**The maximum atomic spin moment and formation energy of crystals that contain nickel**

We calculated the maximum atomic spin moment and formation energy for 10 crystals that contain nickel with PBE in CP2K, and the results are listed below. You do not need a calculation for the mean atomic mass: it comes straight from the formula.

```
crystal,max. spin moment of an atom (μB),formation energy (eV/atom),mean atomic mass (u)
LuNi5 (P6/mmm),0.391,-0.323,78
CoNiSiGe (P4mm),0.501,-0.144,55
Al4CoNi2Pt (P4mm),0.567,-0.698,60
CaNi2O4 (I4_1/a),0.768,-1.383,32
LuNiAg2O4 (C2/m),0.797,-1.338,64
Co2NiGe (Heusler),1.177,-0.061,62
Al2CoNi2Pt (P4mm),1.321,-0.433,71
Fe3Ni2IrB6 (Amm2),1.401,-0.255,45
NiSbO3 (R3),1.503,-0.895,46
Mn2NiAuSb2 (R3m),4.658,-0.145,102
```

The largest maximum atomic spin moment belongs to Mn2NiAuSb2 (4.658 μB), and the smallest to LuNi5 (0.391 μB). Knowing the maximum atomic spin moment of a crystal here does not tell you much about its formation energy.